Calculations with RPBE in Quantum ESPRESSO supply the lattice parameter c and band gap of 6 crystals of space group I-4m2 that contain oxygen, which the following table sets side by side.

| crystal | c (Å) | band gap (eV) |
|---|---|---|
| WGeO4 | 11.778 | 0.0 |
| ZrHfO4 | 10.762 | 4.1 |
| ZrGeO4 | 10.362 | 2.8 |
| ZrTiO4 | 10.324 | 2.2 |
| ZrSiO4 | 9.961 | 3.3 |
| GeSnO4 | 9.842 | 1.0 |

Between WGeO4, at 0.0 eV, and ZrHfO4, at 4.1 eV, lie the band gaps of all the other crystals. This set of crystals reveals no clear connection between the band gap and the lattice parameter c. Split the table in two: 3 crystals contain germanium and average a band gap of 1.3 eV, and the remaining ones average 3.2 eV.